# Computed density of states near the Fermi level and change in volume per atom for point defects in crystals that contain silicon

We consider 9 point defects in crystals that contain silicon. Their density of states near the Fermi level and change in volume per atom were calculated at the PBEsol level with VASP and are listed in the table.

| crystal | crystal structure | defect | DOS within 0.4 eV of the Fermi level (states/eV per atom) | change in volume (%) |
|---|---|---|---|---|
| Si4PbC5 | P3m1 | 20% B | 0.136 | 3.913 |
| SiSn | R3m | Bi-doped, cell of 30 atoms | 0.197 | 1.540 |
| Si5Ge2SnC4 | P3m1 | Ga-doped, cell of 36 atoms | 0.132 | 0.546 |
| W2SiGeO8 | Cmmm | 12.5% N | 0.188 | 0.396 |
| PdIrSi2 | Pmn2_1 | 25% Zn | 0.280 | 0.341 |
| Si3C | P3m1 | N-doped, cell of 36 atoms | 0.239 | 0.107 |
| Nb2Si3C5 | R3m | 25% Ta | 0.342 | 0.075 |
| HfTiSi4 | F222 | Ta-doped, cell of 36 atoms | 0.315 | -0.931 |
| AgIrSi2 | Pmn2_1 | 25% Co | 0.371 | -2.284 |

The change in volume per atom and the density of states near the Fermi level broadly move in opposite directions: a larger change in volume per atom usually goes with a lower density of states near the Fermi level. Compared with Ga-doped Si5Ge2SnC4, Si4PbC5 with 20% B has a larger change in volume per atom (3.913 % versus 0.546 %) but a density of states near the Fermi level that is higher (0.136 states/eV per atom versus 0.132 states/eV per atom), contrary to the general tendency.